This report covers 6 scandium vacancies. Their gap between filled and empty levels and maximum atomic spin moment were obtained from HSE06 calculations carried out with the unnamed plane-wave code. The crystal structures were relaxed beforehand with PBE, a different method from the one used for these values.

| crystal | crystal structure | defect | gap between filled and empty levels (eV) | max. spin moment of an atom (μB) |
|---|---|---|---|---|
| ScAlN2 | Pmn2_1 | Sc vacancy, cell of 31 atoms | 0.8 | 0.59 |
| YSc2Al2InN6 | P1 | Sc vacancy (site 2 of 2), cell of 35 atoms | 0.5 | 0.60 |
| ScTaO4 | C2/c | Sc vacancy, cell of 23 atoms | 0.0 | 0.63 |
| ScGaIn2O6 | R3 | Sc vacancy, cell of 39 atoms | 1.3 | 0.63 |
| Sc2GaN3 | P3m1 | Sc vacancy (site 3 of 4), cell of 35 atoms | 0.0 | 0.65 |
| Sc2O3 | C2/m | Sc vacancy (site 1 of 3), cell of 29 atoms | 1.5 | 0.79 |

For this set of crystals there is no obvious connection between the gap between filled and empty levels and the maximum atomic spin moment.